# On the volume per atom and density of elemental crystals

Calculations with optB86b-vdW in VASP yield the volume per atom and density for 10 elemental crystals. These values make up the table.

```
crystal  structure  volume per atom (Å³)  density (g/cm³)
C         P6_3/mmc                  5.69              3.5
Os             hcp                 14.18             22.3
Si          P6/mmm                 15.12              3.1
Pt             fcc                 15.41             21.0
Au             fcc                 17.50             18.7
Mg             hcp                 22.68              1.8
Ge         diamond                 23.30              5.2
Te            R-3m                 32.33              6.6
Er             bcc                 34.43              8.1
Sn         diamond                 35.79              5.5
```

Among these crystals, Os reaches the highest density. The crystal with the lowest density is Mg. Within this set, knowing the density of a crystal says little about its volume per atom. The relation used throughout is simple. Density is the mean atomic mass divided by the volume per atom. The result in u/Å³ becomes g/cm³ when multiplied by 1.6605.